Here we have 14 manganese-doped crystals, and the table gives their distance to the site's neighbours and change in volume per atom as we calculate them with PBEsol in VASP 6.6.1.

```
crystal    crystal structure                      defect  mean distance to neighbours (Å)  change in volume (%)
Co3NiSi8               Pm-3m  Mn-doped, cell of 24 atoms                           2.3125                 0.798
Ni3Si             Cu3Au type  Mn-doped, cell of 32 atoms                           2.4710                 0.714
Na3AuS2                 R-3c  Mn-doped, cell of 24 atoms                           2.1946                 0.697
Cu3Pt             Cu3Au type  Mn-doped, cell of 32 atoms                           2.6105                 0.533
CuPd               CsCl type  Mn-doped, cell of 32 atoms                           2.5784                 0.474
PtTe               NiAs type  Mn-doped, cell of 32 atoms                           2.7860                 0.016
Al3Ir             Cu3Au type  Mn-doped, cell of 32 atoms                           2.7101                -0.132
IrSi                   P2_13  Mn-doped, cell of 32 atoms                           2.6713                -0.900
NiSi2               fluorite  Mn-doped, cell of 24 atoms                           2.2867                -1.069
Rh3Pb2Se2               R-3m  Mn-doped, cell of 28 atoms                           2.8932                -1.444
W3MoSi8                 P2/m  Mn-doped, cell of 24 atoms                           2.5569                -1.532
TlW6O18                 P6mm  Mn-doped, cell of 25 atoms                           1.8648                -1.786
Ti2AlC              P6_3/mmc  Mn-doped, cell of 32 atoms                           1.9876                -1.890
Ga3SbS4               I4/mmm  Mn-doped, cell of 32 atoms                           2.5011                -3.175
```

If we scan the change in volume per atom column, Mn-doped Co3NiSi8 comes out on top and Mn-doped Ga3SbS4 ends up at the bottom. In this table, change in volume per atom and distance to the site's neighbours don't track each other in any clear way.